The table lists the density and minimum optical phonon frequency of 8 crystals that contain palladium, all calculated with PET-OMat-S in UPET 0.3.1.

| crystal | structure | density (g/cm³) | min. optical phonon at Γ (cm⁻¹) |
|---|---|---|---|
| PdPt3SiGe3 | Pm | 11.850 | 31.54 |
| LuPd2 | I4/mmm | 11.658 | 102.55 |
| CoPdB | Fmmm | 9.316 | -170.41 |
| Ni2PdIrSi2Ge2 | Pm | 8.942 | 90.65 |
| Fe4Co3Pd | Im-3m | 8.595 | -40.18 |
| Pd8Si7Ge | Pm | 7.623 | 65.42 |
| ScTaPd2Si2 | R3m | 7.595 | 81.46 |
| NiPdS2 | Pmm2 | 5.426 | 51.74 |

Across this set, the density does not follow the minimum optical phonon frequency in any clear way. The highest density in the table belongs to PdPt3SiGe3 (11.850 g/cm³), the lowest to NiPdS2 (5.426 g/cm³). Where the table lists a negative phonon frequency, this should be read as an imaginary frequency. It follows that the structure is not stable in this particular form.